Table of electron affinity, layer spacing and mean nearest-neighbour distance for sheets that contain oxygen

Below are 7 sheets that contain oxygen with their electron affinity, layer spacing and mean nearest-neighbour distance. Every value comes from a PBE+D3(BJ) calculation in Quantum ESPRESSO 7.5.

```
crystal       form  electron affinity (eV)  layer spacing (Å)  mean nearest-neighbour distance (Å)
PbO       3 layers                     2.5              5.906                                 2.25
CuSiO3    2 layers                     5.7              4.955                                 1.70
Hg2SiO4   2 layers                     4.0              3.109                                 1.75
CdBiClO2  2 layers                     4.0              6.037                                 2.24
Si2CO2    3 layers                     4.4              6.233                                 1.72
Tl2O      4 layers                     3.8              6.332                                 2.55
SnO2      2 layers                     6.0              4.619                                 2.12
```

The largest electron affinity belongs to SnO2 (6.0 eV), the smallest electron affinity to PbO (2.5 eV). There is a tendency for the mean nearest-neighbour distance to be smaller in crystals whose electron affinity is larger. Compare SnO2 with Si2CO2: a larger electron affinity for SnO2 (6.0 eV against 4.4 eV) comes with a larger mean nearest-neighbour distance (2.12 Å against 1.72 Å).